For 10 point defects in crystals that contain silicon, the table gives the maximum gap near the Fermi level and distance to the site's neighbours as calculated with r2SCAN in the unnamed code.

| crystal | crystal structure | defect | max. gap near the Fermi level (eV) | mean distance to neighbours (Å) |
|---|---|---|---|---|
| SiGe | zinc blende | Bi-doped, cell of 54 atoms | 0.527 | 2.68 |
| SiGe4 | R-3m | P-doped, cell of 70 atoms | 0.533 | 2.43 |
| Si7Ge3 | Imm2 | 6.67% As | 0.668 | 2.45 |
| Si3Ge5Sn2 | C2 | Al-doped, cell of 30 atoms | 0.723 | 2.47 |
| ZnSiP2 | I-42d | 10% Sn | 1.583 | 2.48 |
| SiGeSnN4 | P2_1/m | Sb-doped, cell of 28 atoms | 1.695 | 2.05 |
| SiC | R3m | S-doped, cell of 70 atoms | 2.327 | 2.21 |
| Bi2SiO5 | Cmc2_1 | S-doped, cell of 32 atoms | 2.941 | 2.06 |
| SiN2 | Pa-3 | Ni-doped, cell of 48 atoms | 3.504 | 1.92 |
| LuScSi2O7 | C2 | F-doped, cell of 33 atoms | 4.943 | 1.68 |

At the top of the range for distance to the site's neighbours stands Bi-doped SiGe with 2.68 Å. At the bottom stands F-doped LuScSi2O7 with 1.68 Å. Most crystals that have a larger distance to the site's neighbours show a smaller maximum gap near the Fermi level.

One departure is seen for ZnSiP2 with 10% Sn, whose distance to the site's neighbours of 2.48 Å is larger than the 2.43 Å of P-doped SiGe4, while its maximum gap near the Fermi level of 1.583 eV is larger than the 0.533 eV of P-doped SiGe4. The 5 crystals that contain germanium have a mean distance to the site's neighbours of 2.42 Å, the others one of 2.07 Å.